We look at 6 crystals that contain indium. Their density, formation energy and mean nearest-neighbour distance were calculated with AM05. The code was SIESTA. The mean atomic mass is not a calculated result. It follows from the formula.

| crystal | structure | density (g/cm³) | formation energy (eV/atom) | mean atomic mass (u) | mean nearest-neighbour distance (Å) |
|---|---|---|---|---|---|
| AlGaIn2Te2Se2 | C2 | 5.425 | -0.2502 | 92.4 | 2.697 |
| In4Sb3As | P-43m | 5.530 | -0.1326 | 112.4 | 2.754 |
| In4Sb3P | P-43m | 5.401 | -0.1058 | 106.9 | 2.706 |
| In4PN3 | P-43m | 6.105 | 0.0344 | 66.5 | 2.250 |
| In4Sb3N | P-43m | 5.899 | 0.0988 | 104.8 | 2.488 |
| InCu2Au | P-3m1 | 11.517 | 0.1710 | 109.7 | 2.688 |

The formation energy ranges from -0.2502 eV/atom for AlGaIn2Te2Se2 to 0.1710 eV/atom for InCu2Au. Sort the crystals by formation energy. The density then mostly rises along the list. So a higher formation energy tends to go with a higher density. Compare In4Sb3P with AlGaIn2Te2Se2. In4Sb3P has the higher formation energy: -0.1058 eV/atom against -0.2502 eV/atom. Its density is lower, though: 5.401 g/cm³ against 5.425 g/cm³.